### Computed minimum direct gap and effective electron mass of selected crystals that contain tin

The calculations used r2SCAN as implemented in the unnamed code. They were carried out for 10 crystals that contain tin. The table gives the resulting minimum direct gap and effective electron mass. The crystal structures had been relaxed with PBEsol before these calculations. The mean atomic mass is not a result of the calculations. It follows from the formula.

\begin{tabular}{lrrr}
\hline
crystal & minimum direct gap (eV) & electron mass (mₑ) & mean atomic mass (u) \\
\hline
TiSi3Sn2O12 (P2) & 4.09 & 0.9 & 31.20 \\
HfSiSn2O8 (P3m1) & 3.53 & 0.7 & 47.67 \\
ZnSn5O6 (Cm) & 1.15 & 0.6 & 62.91 \\
SiSn2CO8 (P3m1) & 1.89 & 0.4 & 33.79 \\
Sn3CO8 (R3m) & 0.95 & 0.4 & 41.34 \\
Ba3ZrSn2O9 (P4/mmm) & 2.61 & 0.3 & 58.98 \\
ZrSn2N4 (Pm) & 1.16 & 0.3 & 54.95 \\
Sn3N4 (P31c) & 0.72 & 0.1 & 58.88 \\
Sn3N4 (I-43d) & 0.63 & 0.1 & 58.88 \\
Sn3N4 (P6\_3/m) & 0.52 & 0.1 & 58.88 \\
\hline
\end{tabular}

- In most pairs of crystals, the one with the larger minimum direct gap also has the larger effective electron mass.
- Ba3ZrSn2O9 and ZnSn5O6 go against this tendency. Ba3ZrSn2O9 has the larger minimum direct gap, 2.61 eV against 1.15 eV. Yet its effective electron mass is smaller, 0.3 mₑ against 0.6 mₑ.
- The 6 crystals that contain oxygen have a mean effective electron mass of 0.6 mₑ. The others have a mean of 0.1 mₑ.